Maximum atomic spin moments for a set of crystals that contain bromine

The table lists the maximum atomic spin moments of 13 crystals that contain bromine, calculated with PBE in GPAW. Structural relaxation was carried out beforehand with rev-vdW-DF2. Unlike the other columns, the mean atomic mass was derived from the formula.

<table>
<tr><th>crystal</th><th>structure</th><th>mean atomic mass (u)</th><th>max. spin moment of an atom (μB)</th></tr>
<tr><td>CuBr2</td><td>CdI2 type</td><td>74.5</td><td>0.00</td></tr>
<tr><td>NiBr3</td><td>R-3</td><td>74.6</td><td>0.72</td></tr>
<tr><td>NiBr2</td><td>CdI2 type</td><td>72.8</td><td>1.40</td></tr>
<tr><td>VBr3</td><td>R-3</td><td>72.7</td><td>1.86</td></tr>
<tr><td>CoBr2</td><td>CdI2 type</td><td>72.9</td><td>2.37</td></tr>
<tr><td>CrBr3</td><td>R-3</td><td>72.9</td><td>2.76</td></tr>
<tr><td>Cr2TeBr2O</td><td>Pmm2</td><td>67.9</td><td>3.35</td></tr>
<tr><td>FeBr2</td><td>CdI2 type</td><td>71.9</td><td>3.36</td></tr>
<tr><td>FeBr3</td><td>R-3</td><td>73.9</td><td>3.66</td></tr>
<tr><td>Mn2As3P2BrCl2</td><td>Cm</td><td>54.7</td><td>3.90</td></tr>
<tr><td>Mn2As3P2Br2Cl</td><td>Cm</td><td>59.2</td><td>3.91</td></tr>
<tr><td>Mn2As3P2Br3</td><td>P31m</td><td>63.6</td><td>3.91</td></tr>
<tr><td>MnBr2</td><td>C2/m</td><td>71.6</td><td>4.29</td></tr>
</table>

- MnBr2 has the largest maximum atomic spin moment of all entries, 4.29 μB, while CuBr2 has the smallest maximum atomic spin moment, 0.00 μB.
- For most pairs of crystals in the table, the one with the higher mean atomic mass has the smaller maximum atomic spin moment.
- One deviation concerns FeBr3 and VBr3: with 73.9 u against 72.7 u, FeBr3 has the higher mean atomic mass, yet its maximum atomic spin moment, 3.66 μB, is larger than the 1.86 μB of VBr3.
- NiBr3 and FeBr3 have nearly the same mean atomic mass (74.6 u and 73.9 u) but clearly different values of maximum atomic spin moment (0.72 μB and 3.66 μB).
- A mean maximum atomic spin moment of 4.00 μB is found for the 4 crystals that contain manganese, and one of 2.16 μB for the rest.